Crystals of space group C2/c that contain antimony: band gap and formation energy

We start with a table of 9 crystals of space group C2/c that contain antimony. Its columns show the band gap and formation energy, each calculated with VASP 6.6.1 at the PBEsol level.

```
crystal	band gap (eV)	formation energy (eV/atom)
KSbO2	1.82	-1.5980
CsSbO2	2.36	-1.5863
RbSbO2	2.12	-1.5798
NaSbO2	1.23	-1.5693
SbO2	2.20	-1.4876
LiSbS2	0.00	-0.7278
In2AuSb2	0.00	-0.0875
AuSb4	0.00	0.0481
AuSi2Sb2	0.00	0.1197
```

The formation energy and the band gap tend to move in opposite directions in this table, although not without exception. Compared with KSbO2, SbO2 has the higher formation energy (-1.4876 eV/atom against -1.5980 eV/atom), yet its band gap of 2.20 eV is larger than the 1.82 eV of KSbO2. Two crystals can share nearly the same formation energy and still differ in band gap: CsSbO2 has -1.5863 eV/atom and 2.36 eV, while NaSbO2 has -1.5693 eV/atom and 1.23 eV.